Calculations with PBE in VASP 6.6.1 have now been completed for 12 crystals that contain zinc, and the table presents the resulting minimum direct gap, effective electron mass and effective hole mass. Unlike the other columns, the mean atomic mass was not calculated but derived from the formula.

```
crystal            minimum direct gap (eV)  mean atomic mass (u)  electron mass (mₑ)  hole mass (mₑ)
Zn2Cd4Te3Se3 (Cm)                    0.461                100.01                 0.1            0.16
Zn4Te2SeS (Pm)                       0.365                 78.47                 0.1            0.18
CaZnAsI (R3m)                        1.071                 76.82                 0.1            0.19
MgZnCd2O4 (P3m1)                     0.389                 47.31                 0.1            0.33
MgZn6CdS8 (P-42m)                    1.952                 49.09                 0.2            0.40
Zn6Hg2SeS7 (P3m1)                    0.754                 68.55                 0.1            0.48
Mg5Zn2O7 (I4/mmm)                    3.186                 26.02                 0.3            0.87
ZnSiO3 (Imm2)                        2.302                 28.29                 0.3            0.97
CaZn2O3 (P3m1)                       1.144                 36.47                 0.2            1.08
Zn4SiSnO8 (P2/m)                     1.529                 38.31                 0.2            1.29
CaZnSn2O6 (R3)                       1.997                 43.89                 0.2            2.29
MgZr4ZnO10 (Amm2)                    4.394                 38.41                 1.8            3.23
```

Among all entries, the minimum direct gap is largest for MgZr4ZnO10, with 4.394 eV, and smallest for Zn4Te2SeS, with 0.365 eV. Where the minimum direct gap is larger, the effective electron mass is usually larger too. For the 3 entries that contain selenium, the mean minimum direct gap amounts to 0.527 eV, as against 1.996 eV for the remainder.

These calculations leave open whether all of the crystals can actually be made, and some of them have so far existed only on paper.